Here are calculated density of states near the Fermi level and change in volume per atom for 16 gallium-doped crystals. The calculations were done with PBE in Quantum ESPRESSO.

```
crystal	crystal structure	defect	DOS within 0.4 eV of the Fermi level (states/eV per atom)	change in volume (%)
SiGeSn2	R3m	Ga-doped, cell of 28 atoms	0.20	-2.18
HgPd	P4/mmm	Ga-doped, cell of 32 atoms	0.34	-0.86
CaAg	Cmcm	Ga-doped, cell of 24 atoms	0.59	-0.30
Si6GeC	R3	Ga-doped, cell of 32 atoms	0.13	-0.24
Ti4Al2CN	P-3m1	Ga-doped, cell of 32 atoms	0.43	-0.16
Zr2Au	I4/mmm	Ga-doped, cell of 27 atoms	0.74	-0.12
Al3Ni2	P-3m1	Ga-doped, cell of 30 atoms	0.29	0.11
Al2Pt	antifluorite	Ga-doped, cell of 24 atoms	0.39	0.11
ZnAl6	R-3m	Ga-doped, cell of 28 atoms	0.36	0.27
NiSi2	fluorite	Ga-doped, cell of 24 atoms	0.27	0.40
Si2Ge3C	P3m1	Ga-doped, cell of 24 atoms	0.12	0.46
Sc3TiN4	Pm-3m	Ga-doped, cell of 32 atoms	0.18	0.56
NiCu6Pt	P4/mmm	Ga-doped, cell of 32 atoms	0.40	0.99
AlRh	CsCl type	Ga-doped, cell of 32 atoms	0.37	1.08
Co2SiO4	spinel	Ga-doped, cell of 28 atoms	0.63	1.95
FeNiB2	Amm2	Ga-doped, cell of 24 atoms	0.46	2.49
```

Density of states near the Fermi level ranges from 0.12 states/eV per atom for Ga-doped Si2Ge3C up to 0.74 states/eV per atom for Ga-doped Zr2Au. Between density of states near the Fermi level and change in volume per atom there is no clear pattern in this table.